### Band gap and shear modulus for a set of crystals that contain lead

The band gap and shear modulus shown below were computed for 8 crystals that contain lead using PBEsol in VASP.

```
crystal       structure  band gap (eV)  shear modulus (GPa)
ZnPb2TeSe2       I4/mmm            0.0                 20.2
SiPb        zinc blende            0.0                 26.8
NbAlPb2O6         Fm-3m            2.5                 95.7
PtPb2          fluorite            0.0                 16.0
SrSn2PbO6          Pmm2            1.3                 78.4
Pb4Te3Se           Pmmm            0.2                 27.7
CaPbF4           P4/mmm            4.3                 31.1
Ba2TiPbO6          P4mm            1.1                 74.7
```

On the whole, the band gap is larger where the shear modulus is higher, although the trend is not strict. Among the departures from this tendency is SrSn2PbO6. Its shear modulus of 78.4 GPa exceeds the 31.1 GPa of CaPbF4, whereas its band gap (1.3 eV) is smaller than the 4.3 eV found for CaPbF4.